For 11 crystals that contain zinc, the table gives the Poisson's ratio, Young's modulus and transverse speed of sound. These are calculated values, obtained with SevenNet-0 in SevenNet. The mean atomic mass column is read off the formula of each crystal and was not calculated.

| crystal | structure | Poisson's ratio | Young's modulus (GPa) | mean atomic mass (u) | transverse speed of sound (km/s) |
|---|---|---|---|---|---|
| Zn3Hg2Se5 | Imm2 | 0.3545 | 43 | 99.2 | 1.593 |
| Zn6Te5Se | C2/m | 0.3525 | 48 | 92.4 | 1.638 |
| Ba2ZnS3 | P-6 | 0.3441 | 23 | 72.7 | 1.645 |
| ZnGeAs2 | R3m | 0.4070 | 29 | 72.0 | 1.421 |
| ZnGeAs2 | P-4m2 | 0.3594 | 49 | 72.0 | 1.888 |
| MnZn4 | Im-3m | 0.3374 | 81 | 63.3 | 2.237 |
| MgZn2Cd3O6 | Cm | 0.3785 | 78 | 49.0 | 2.244 |
| Mg6ZnSn | P4/mmm | 0.4072 | 22 | 41.2 | 1.589 |
| MgZn6CdO8 | Cm | 0.3671 | 100 | 41.1 | 2.626 |
| ZnCdSi2O6 | C2/c | 0.2858 | 103 | 33.0 | 2.937 |
| ZnAl4CdO8 | F-43m | 0.3349 | 180 | 29.6 | 3.765 |

Of all the crystals in the table, ZnAl4CdO8 has the highest Young's modulus, 180 GPa, and Mg6ZnSn the lowest, 22 GPa. There is a tendency for the transverse speed of sound and the Young's modulus to rise together: crystals with a higher transverse speed of sound usually have a higher Young's modulus. Ba2ZnS3 and Zn3Hg2Se5 go against the tendency. Although the transverse speed of sound of Ba2ZnS3 is higher (1.645 km/s versus 1.593 km/s), its Young's modulus is lower than that of Zn3Hg2Se5 (23 GPa versus 43 GPa). Of the crystals in the table, 4 contain cadmium. Their mean Young's modulus is 115 GPa, while that of the others is 42 GPa.